The following entries cover 10 crystals of space group R3. Their minimum direct gaps are calculated values, obtained with r2SCAN in GPAW. The geometries were taken from an earlier relaxation with PBEsol. Mean atomic masses are derived from the formulae, not from the calculations.

```
crystal	minimum direct gap (eV)	mean atomic mass (u)
ScAl5N6	4.63	21.99
Li2ZrMoO6	3.48	29.70
BaTiFe2O6	1.58	39.29
Ga3InO6	2.94	42.00
LuAlGa2O6	3.97	43.74
YGa2InO6	3.32	43.92
Na2BiSbO6	1.09	47.27
LiHgAs3O6	2.64	48.03
CsHgAs3O6	2.32	59.48
Ru4SiGe3	0.33	81.28
```

Of the crystals listed, ScAl5N6 has the largest minimum direct gap, at 4.63 eV, and Ru4SiGe3 the smallest, at 0.33 eV. There is a general tendency for the mean atomic mass to be lower in crystals with a larger minimum direct gap. The tendency does not hold for YGa2InO6 and BaTiFe2O6. With a minimum direct gap of 3.32 eV, YGa2InO6 exceeds BaTiFe2O6 (1.58 eV), while its mean atomic mass of 43.92 u is higher than the 39.29 u of BaTiFe2O6.